Below you will find 9 films that contain sulfur. Their minimum direct gap and mean nearest-neighbour distance were calculated with PBE, and GPAW was the program used.

```
crystal,crystal structure,film,minimum direct gap (eV),mean nearest-neighbour distance (Å)
ZnS(10-10),P6_3mc,13.3 Å,1.821,2.296
CuInS2(110),I-42d,5.9 Å,0.925,2.310
Ge2TeS(010),Cm,8.1 Å,1.125,2.527
Cd2SeS(11-20),P3m1,8.6 Å,1.670,2.539
In2SeS2(100),C2,19.8 Å,0.429,2.579
GeSnTeS(010),Cm,8.4 Å,1.031,2.620
In2TeS(100),Pmn2_1,6.4 Å,0.489,2.633
Pb5TeS4(010),C2/m,6.5 Å,0.353,2.765
SrS(110),rock salt,10.7 Å,1.960,2.945
```

- In this set of crystals, the minimum direct gap does not tell us much about the mean nearest-neighbour distance. The two show no clear connection.
- On average, the minimum direct gap is 0.614 eV for the 3 crystals that contain indium and 1.327 eV for the remaining ones.
- A quick scan shows that the minimum direct gap ranges from 0.353 eV for Pb5TeS4(010) up to 1.960 eV for SrS(110).